Crystals of space group R3m compared by formation energy and net spin moment per atom

Using VASP at the PBE level, we have calculated the formation energy and net spin moment per atom of 15 crystals of space group R3m, and the table below sets them side by side. Unlike the other columns, the mean atomic mass is not calculated but simply read off from the formula.

| crystal | formation energy (eV/atom) | net moment per atom (μB) | mean atomic mass (u) |
|---|---|---|---|
| AlCo8Mo3 | −0.02 | 0.4 | 65.52 |
| Ti13Al9Co8 | −0.52 | 0.1 | 44.55 |
| Y2MnCr5 | 0.28 | 0.0 | 61.59 |
| Zr3CrCo8 | −0.21 | 0.7 | 66.43 |
| Fe2Co3Pt3 | 0.01 | 1.5 | 109.22 |
| Ti5Co4Sb4 | −0.46 | 0.2 | 74.01 |
| V4SeS7 | −0.78 | 0.3 | 42.26 |
| Nb3AlCo8 | −0.20 | 0.1 | 64.76 |
| LiFe3Co3Si2Ge2 | −0.29 | 0.5 | 50.25 |
| TlNiCu3As10 | 0.05 | 0.0 | 80.20 |
| CrCd2FePt2 | 0.21 | 1.2 | 120.47 |
| Ti4CrFe2Ir | −0.48 | 0.0 | 68.42 |
| Hf3Mn8Al | −0.22 | 0.0 | 83.50 |
| Rb4MoSe3S | −0.83 | 0.2 | 78.53 |
| Fe3SbO7 | −1.06 | 1.3 | 36.48 |

The net spin moment per atom does not appear to follow the formation energy in any clear way across this table. If we separate out the 5 crystals that contain iron, their mean net spin moment per atom comes to 0.9 μB, compared with 0.2 μB for the others. Whether all of these crystals can be made is not something calculations of this kind reveal, and some exist only on paper.